## Table of work function and surface energy for films with (11-20) faces

Work function and surface energy were calculated for 10 films with (11-20) faces with PBE in SIESTA and are collected below.

\begin{tabular}{lrrrr}
\hline
crystal & crystal structure & film & work function (eV) & surface energy (J/m²) \\
\hline
CoNiSi4(11-20) & R-3m & 7.6 Å & 4.80 & 1.5 \\
NiPdGe(11-20) & P3m1 & 6.1 Å & 4.62 & 1.2 \\
InAgAu3(11-20) & P3m1 & 4.6 Å & 4.58 & 0.8 \\
CoPdO2(11-20) & R-3m & 8.6 Å & 4.47 & 1.5 \\
WSi2(11-20) & P6\_422 & 10.0 Å & 4.43 & 2.1 \\
In2Bi(11-20) & P6\_3/mmc & 5.5 Å & 4.09 & 0.3 \\
TaN(11-20) & WC type & 8.9 Å & 4.01 & 3.3 \\
ZrHfNi2Sn2(11-20) & R3m & 6.5 Å & 3.93 & 2.0 \\
YCd2(11-20) & P6/mmm & 7.4 Å & 3.40 & 1.1 \\
K2Ba3Sr3(11-20) & R3m & 7.1 Å & 1.04 & 0.4 \\
\hline
\end{tabular}

Surface energy versus work function: no discernible pattern.